Listed below are 10 crystals that contain germanium with their formation energy and elastic constant C11. All values were calculated with MACE-MPA-0+D3(BJ), using MACE.

| crystal | structure | formation energy (eV/atom) | C11 (GPa) |
|---|---|---|---|
| GeBiTe3 | P-31m | -0.1567 | 60.79 |
| BaGeCO | P3m1 | -0.6158 | 120.46 |
| MgGeN2 | P3m1 | -0.5510 | 233.08 |
| Ba2SiGeN4 | I-4 | -0.9348 | 237.87 |
| Mg2SiGeN4 | I-4 | -1.0366 | 255.97 |
| Ge2CO2 | I-4m2 | -0.7805 | 286.97 |
| Sr2SiGeN4 | I-4 | -1.0511 | 303.70 |
| Sr2HfGeO6 | Fm-3m | -3.1064 | 317.73 |
| Ca2SiGeN4 | I-4 | -1.1421 | 317.80 |
| HfTiGe2O8 | I-4 | -2.6429 | 422.40 |

The lowest elastic constant C11 is that of GeBiTe3, 60.79 GPa. The highest is that of HfTiGe2O8, 422.40 GPa. Crystals with a higher formation energy mostly have a lower elastic constant C11. MgGeN2 goes against this. Its formation energy is higher than that of BaGeCO (-0.5510 eV/atom against -0.6158 eV/atom), yet its elastic constant C11 is higher (233.08 GPa against 120.46 GPa). There is no steady trend in the elastic constant C11 across Mg2SiGeN4 255.97 GPa, Ca2SiGeN4 317.80 GPa, Sr2SiGeN4 303.70 GPa, Ba2SiGeN4 237.87 GPa, a series in which one element descends one group.